I calculated the maximum atomic spin moment and band gap of 6 crystals of two elements with PBE+D3(BJ), using the unnamed code, and put the results in the table below. The average atomic mass is fixed by the formula, so it doesn't depend on the calculations.

```
crystal,max. spin moment of an atom (μB),band gap (eV),mean atomic mass (u)
CrF2 (P2_1/c),3.057,0.812,30
VS2 (Pa-3),2.161,0.232,38
NiCl2 (R-3m),1.472,1.041,43
CuCl2 (CdI2 type),0.526,0.000,45
CrBr2 (C2/m),3.478,0.206,71
FeSe2 (P6_3/mmc),1.873,0.000,71
```

As a rough trend, the entries with a larger band gap have a lower mean atomic mass. I'd point to CrBr2 and CuCl2 as one exception. The band gap is 0.206 eV for CrBr2 and 0.000 eV for CuCl2, while the mean atomic mass is 71 u for CrBr2 and 45 u for CuCl2, so the mean atomic mass of CrBr2 is higher despite its larger band gap.